Using Quantum ESPRESSO at the vdW-DF3-opt2 level, we have calculated the density, minimum direct gap and formation energy of 7 crystals that contain aluminium, and the table below sets them side by side.

| crystal | density (g/cm³) | minimum direct gap (eV) | formation energy (eV/atom) |
|---|---|---|---|
| MgAl2Se4 (R-3m) | 3.87 | 1.024 | -0.982 |
| Al3Ga2InN6 (P3m1) | 4.95 | 1.246 | -0.936 |
| Zn2AlAgSe4 (I-42m) | 5.14 | 1.048 | -0.665 |
| Al3Ga2InP6 (P3m1) | 3.37 | 1.005 | -0.466 |
| Al3Ga2InAs6 (P3m1) | 4.50 | 0.167 | -0.359 |
| AlGaSbP (P3m1) | 4.21 | 0.228 | -0.279 |
| AlGeTe3 (P-31m) | 5.38 | 0.955 | -0.232 |

The minimum direct gap ranges from 0.167 eV for Al3Ga2InAs6 up to 1.246 eV for Al3Ga2InN6. On the whole, crystals with a larger minimum direct gap tend to have a lower formation energy, although the trend is not without exceptions. AlGeTe3 is one case that doesn't fit. Its minimum direct gap of 0.955 eV is larger than the 0.167 eV of Al3Ga2InAs6. Its formation energy of -0.232 eV/atom is higher than the -0.359 eV/atom of Al3Ga2InAs6. A similar minimum direct gap does not guarantee a similar formation energy. For MgAl2Se4 and Al3Ga2InP6 the minimum direct gap is 1.024 eV and 1.005 eV, but the formation energy is -0.982 eV/atom and -0.466 eV/atom. In the series Al3Ga2InN6 1.246 eV, Al3Ga2InP6 1.005 eV, Al3Ga2InAs6 0.167 eV, only one element changes, moving down a group of the periodic table, and the minimum direct gap falls at every step.